# Computed volume per atom and minimum optical phonon frequency for crystals that contain gallium

These are calculated values, not measured ones: volume per atom and minimum optical phonon frequency for 9 crystals that contain gallium, computed with PBE+D3 using SIESTA.

| crystal | volume per atom (Å³) | min. optical phonon at Γ (cm⁻¹) |
|---|---|---|
| Lu2AlGaO6 (R3) | 10.9 | 115.96 |
| Ga2S3 (Cc) | 21.8 | 70.54 |
| Ga2AsP (P3m1) | 22.3 | 62.89 |
| AlGaSbP (P3m1) | 25.0 | 60.03 |
| CaGa2P2 (P6_3/mmc) | 21.2 | 51.05 |
| AlGaSbAs (P3m1) | 26.6 | 49.73 |
| GaIn4As2P3 (R3m) | 26.5 | 32.39 |
| Al2GaIn2Sb5 (R3m) | 32.3 | 27.58 |
| Ga4Se3S (P3m1) | 24.7 | 18.24 |

The volume per atom ranges from 10.9 Å³ for Lu2AlGaO6 up to 32.3 Å³ for Al2GaIn2Sb5. There is a tendency for the minimum optical phonon frequency to be lower where the volume per atom is larger. An exception to this is AlGaSbAs compared with Ga4Se3S. Its volume per atom is larger (26.6 Å³ against 24.7 Å³), and still its minimum optical phonon frequency (49.73 cm⁻¹) is higher than that of Ga4Se3S (18.24 cm⁻¹). Compare AlGaSbP and Ga4Se3S: almost equal in volume per atom (25.0 Å³ vs. 24.7 Å³), yet the minimum optical phonon frequency differs clearly (60.03 cm⁻¹ vs. 18.24 cm⁻¹). The 3 crystals that contain antimony have a mean volume per atom of 28.0 Å³, against 21.2 Å³ for the rest.